A table of minimum direct gaps for crystals that contain tin

The table below collects the minimum direct gaps for 14 crystals that contain tin, computed with PBE0@PBE in GPAW. These calculations start from structures relaxed earlier with another method, namely r2SCAN+D3(BJ). Keep in mind that the mean atomic mass is not an output of the calculations, because the formula fixes it.

| crystal | structure | mean atomic mass (u) | minimum direct gap (eV) |
|---|---|---|---|
| SnPbI6 | R3 | 135.91 | 2.132 |
| Pt2SnSe3S3 | P3m1 | 93.55 | 2.058 |
| SnSeS | P6_3mc | 76.58 | 2.459 |
| SnSeS | C2/m | 76.58 | 2.517 |
| CdSnS2 | R3m | 73.81 | 1.966 |
| ZrSnSe2S2 | P3m1 | 72.00 | 2.815 |
| ZrSn2SeS5 | P3m1 | 63.10 | 2.846 |
| Zr2PtSnS8 | C2/m | 62.73 | 2.422 |
| SnS2 | Fd-3m | 60.94 | 2.863 |
| SnS2 | I-42d | 60.94 | 3.464 |
| SnS2 | CdI2 type | 60.94 | 3.450 |
| ZrSn3S8 | C2/m | 58.65 | 2.554 |
| ZnSn2O3 | Cmm2 | 58.47 | 2.527 |
| MgSn3O4 | I4mm | 55.55 | 3.210 |

There's a trend here: go to a larger minimum direct gap and the mean atomic mass tends to be lower. Take ZrSn2SeS5 and ZnSn2O3, though. The minimum direct gap of ZrSn2SeS5 is larger, 2.846 eV to 2.527 eV, but its mean atomic mass, at 63.10 u, is higher than the 58.47 u of ZnSn2O3.